Crystals of the WC type compared by Poisson's ratio and lattice parameter c

For 15 crystals of the WC type, the table gives Poisson's ratio and lattice parameter c as calculated with MACE-MPA-0 in MACE 0.3.16.

\begin{tabular}{lrr}
\hline
crystal & Poisson's ratio & c (Å) \\
\hline
CrC & 0.311 & 2.61 \\
MoC & 0.324 & 2.85 \\
WN & 0.312 & 2.87 \\
WC & 0.280 & 2.87 \\
TaC & 0.366 & 2.89 \\
NbC & 0.389 & 2.91 \\
AlP & 0.356 & 3.08 \\
WP & 0.315 & 3.24 \\
CoRh & 0.280 & 4.19 \\
NiPd & 0.329 & 4.24 \\
CuRh & 0.327 & 4.30 \\
AgMo & 0.422 & 4.94 \\
TmSc & 0.238 & 5.34 \\
ErLu & 0.293 & 5.51 \\
CaEu & 0.236 & 6.47 \\
\hline
\end{tabular}

The Poisson's ratio is highest for AgMo (0.422) and lowest for CaEu (0.236). Here, knowing the Poisson's ratio of a crystal says little about its lattice parameter c. Replacing one element by the next heavier member of its group, as in CrC 0.311, MoC 0.324, WC 0.280, does not move the Poisson's ratio steadily one way.